This covers 17 crystals that contain phosphorus. The mean nearest-neighbour distance, c-axis thermal expansion coefficient at 300 K and density in the table were all obtained from PET-OMAD-S calculations in UPET.

```
crystal,structure,mean nearest-neighbour distance (Å),c-axis thermal expansion coefficient at 300 K (×10⁻⁶/K),density (g/cm³)
AlPO4,I-4,1.572,-7.31,2.14
Ca2PCl,R-3m,2.847,24.70,2.48
Al4AsP3,P3m1,2.383,3.40,2.72
AlBPN,P3m1,1.768,2.20,3.01
Ca2PBr,R-3m,2.889,36.52,3.04
NaSrP,P-62m,2.988,24.82,3.17
B2PN,P-4m2,1.731,-1.34,3.19
B3PN2,I-4m2,1.662,-3.13,3.34
BaMg2P2,P-3m1,2.749,15.80,3.35
Ca2PI,R-3m,2.949,49.38,3.46
Al2InAsP2,P3m1,2.428,2.24,3.71
NaSnP,P6_3mc,2.713,40.38,3.82
AlIn3P4,P3m1,2.475,-0.30,4.27
Ga2InP3,P3m1,2.383,4.68,4.40
VP,NiAs type,2.369,2.70,5.29
In2SbP,P3m1,2.622,6.30,5.34
SrAgP,P6_3/mmc,2.758,32.34,5.57
```

Ca2PI has the largest c-axis thermal expansion coefficient at 300 K in the table (49.38 ×10⁻⁶/K), and AlPO4 has the smallest c-axis thermal expansion coefficient at 300 K (-7.31 ×10⁻⁶/K). As a rule, a larger mean nearest-neighbour distance goes along with a larger c-axis thermal expansion coefficient at 300 K in this table, though it doesn't hold for every pair.

It doesn't hold for Ca2PCl and NaSnP. With 2.847 Å against 2.713 Å, Ca2PCl has the larger mean nearest-neighbour distance of the two, yet its c-axis thermal expansion coefficient at 300 K (24.70 ×10⁻⁶/K) is smaller than that of NaSnP (40.38 ×10⁻⁶/K). Going down the group in Ca2PCl 24.70 ×10⁻⁶/K, Ca2PBr 36.52 ×10⁻⁶/K, Ca2PI 49.38 ×10⁻⁶/K, the c-axis thermal expansion coefficient at 300 K rises with each step.